# Table of mean nearest-neighbour distance, Poisson's ratio and longitudinal speed of sound for a set of crystals that contain oxygen

We ran MACE-MPA-0 calculations in MACE for 8 crystals that contain oxygen. The table gives the resulting mean nearest-neighbour distance, Poisson's ratio and longitudinal speed of sound for each of them.

```
crystal      structure  mean nearest-neighbour distance (Å)  Poisson's ratio  longitudinal speed of sound (km/s)
Ba2ScBiO6        Fm-3m                               2.2922           0.2381                                 5.6
Sc2ZrPbO6       Pmn2_1                               2.1407           0.3096                                 6.1
PbO          rock salt                               2.6367           0.3442                                 3.7
BaCuAgO2          C2/c                               2.0582           0.3609                                 3.4
Ag3SbO4          P-43n                               2.1026           0.4440                                 3.6
Sr2ScNbO6       P4/mmm                               2.1610           0.2598                                 7.3
KNaLi6Pb2O8         P1                               2.0534           0.2924                                 4.6
Zr6CO             P312                               2.2883           0.3247                                 5.5
```

The Poisson's ratio spans from 0.2381 for Ba2ScBiO6 up to 0.4440 for Ag3SbO4. Crystals with a higher Poisson's ratio mostly have a lower longitudinal speed of sound, though the trend is not strict. Compare Sc2ZrPbO6 with Ba2ScBiO6: the Poisson's ratio is higher for Sc2ZrPbO6 (0.3096 against 0.2381), while the longitudinal speed of sound is higher (6.1 km/s against 5.6 km/s). Averaged over the 3 crystals that contain scandium, the Poisson's ratio is 0.2692. For the others it is 0.3532.